The following table reports calculated substitution energy and maximum atomic spin moment for 16 point defects in crystals that contain caesium. The calculations were made with r2SCAN, and VASP was used throughout.

| crystal | crystal structure | defect | substitution energy (eV) | max. spin moment of an atom (μB) |
|---|---|---|---|---|
| CsFeS2 | Immm | N-doped, cell of 32 atoms | 2.5 | 3.387 |
| Cs2ReCl6 | Fm-3m | W-doped, cell of 36 atoms | -0.4 | 2.483 |
| Cs2PtBr6 | Fm-3m | V-doped, cell of 36 atoms | -2.4 | 1.214 |
| Cs2SnI5Br | I4mm | Nb-doped, cell of 36 atoms | -1.0 | 0.748 |
| Cs2ZrI6 | Fm-3m | Ta-doped, cell of 36 atoms | 3.3 | 0.732 |
| Cs2IF | P4/mbm | S-doped, cell of 32 atoms | 2.5 | 0.505 |
| CsO | Immm | N-doped, cell of 32 atoms | 2.8 | 0.488 |
| CsCl | rock salt | Te-doped, cell of 32 atoms | 3.8 | 0.454 |
| Cs3TaO8 | I-42m | Cl-doped, cell of 24 atoms | -0.5 | 0.443 |
| CsCdBr3 | P6_3/mmc | In-doped, cell of 30 atoms | 1.0 | 0.377 |
| CsLi3S2 | P-3m1 | As-doped, cell of 36 atoms | 3.3 | 0.356 |
| CsAg2Br3 | Cmcm | S-doped, cell of 24 atoms | 1.7 | 0.278 |
| Cs2AlAgCl6 | Fm-3m | Sn-doped, cell of 40 atoms | 2.7 | 0.264 |
| Cs4AgAu3O4 | Fmm2 | Pb-doped, cell of 36 atoms | 0.7 | 0.227 |
| CsBa2PI2 | P-6m2 | Te-doped, cell of 24 atoms | 1.3 | 0.196 |
| Cs2NaLaCl6 | Fm-3m | Ca-doped, cell of 40 atoms | 0.6 | 0.153 |

For the crystals listed, knowledge of the substitution energy gives little indication of the maximum atomic spin moment. The maximum atomic spin moment ranges from 0.153 μB for Ca-doped Cs2NaLaCl6 to 3.387 μB for N-doped CsFeS2.

The energies given here are for neutral defects and assume exchange of atoms with the pure elements.